# Mean nearest-neighbour distance and surface energy of films with (110) faces

The table below gives the mean nearest-neighbour distance and surface energy of 11 films with (110) faces. All values were obtained from PBE calculations carried out in VASP.

```
crystal       crystal structure    film  mean nearest-neighbour distance (Å)  surface energy (J/m²)
Mo(110)                     bcc   4.5 Å                                2.559                   2.70
Al2Ru(110)               I4/mmm   8.9 Å                                2.567                   1.73
HfRu(110)             CsCl type   6.9 Å                                2.750                   2.34
SrCa(110)                P4/mmm  14.4 Å                                4.012                   0.40
NiCu3(110)                 Pmmm   6.2 Å                                2.503                   1.44
AlInCu(110)        half-Heusler   4.3 Å                                2.596                   0.80
TiCo(110)             CsCl type   6.3 Å                                2.497                   1.86
BN(110)             zinc blende  12.8 Å                                1.538                   2.78
V(110)                      bcc   8.5 Å                                2.487                   2.36
Li2BrCl(110)             P4/mmm  16.0 Å                                2.570                   0.08
LaB6(110)                 Pm-3m   8.8 Å                                1.871                   2.80
```

In general, the mean nearest-neighbour distance tends to be smaller where the surface energy is higher. The comparison of HfRu(110) with NiCu3(110) runs counter to this trend. Although HfRu(110) has the higher surface energy of the two (2.34 J/m² against 1.44 J/m²), its mean nearest-neighbour distance is larger (2.750 Å against 2.503 Å).

Mo(110) and TiCo(110) likewise run against the trend, since Mo(110) has the higher surface energy (2.70 J/m² against 1.86 J/m²) but a larger mean nearest-neighbour distance (2.559 Å against 2.497 Å). At 2.80 J/m², the surface energy of LaB6(110) is the highest in the set. The lowest value, 0.08 J/m², belongs to Li2BrCl(110).